Band gap, density and effective electron mass of crystals of three elements

For each of 12 crystals of three elements, we calculated the band gap, density and effective electron mass with PBE+D3(BJ), using VASP 6.6.1.

| crystal | structure | band gap (eV) | density (g/cm³) | electron mass (mₑ) |
|---|---|---|---|---|
| ZnSn5O6 | P4mm | 0.505 | 6.0 | 0.356 |
| Cd2PbI6 | R3m | 1.874 | 5.9 | 0.448 |
| Sb4Te3S3 | P2_1/m | 0.353 | 5.7 | 0.207 |
| HfSnS4 | P-3m1 | 0.913 | 5.3 | 0.451 |
| MgSn2O3 | C2/m | 0.715 | 5.0 | 0.499 |
| CsCdBr3 | cubic perovskite | 0.784 | 4.7 | 0.150 |
| ZnSnS3 | P3m1 | 0.326 | 4.2 | 0.400 |
| In2PCl | R3m | 1.215 | 4.0 | 0.203 |
| CuSO3 | P2_1/m | 0.481 | 3.9 | 0.549 |
| Ca4SbI5 | I4/mmm | 1.739 | 3.8 | 0.400 |
| ScAlO3 | P3m1 | 3.575 | 3.6 | 0.451 |
| Mg3H4O5 | P-3m1 | 4.092 | 2.7 | 0.426 |

Across the table, the effective electron mass does not follow the density in any obvious way. Mean effective electron mass: 0.456 mₑ for the 5 crystals that contain oxygen, 0.323 mₑ for all others. CuSO3 has the largest effective electron mass in the set, at 0.549 mₑ, while the smallest effective electron mass belongs to CsCdBr3, at 0.150 mₑ.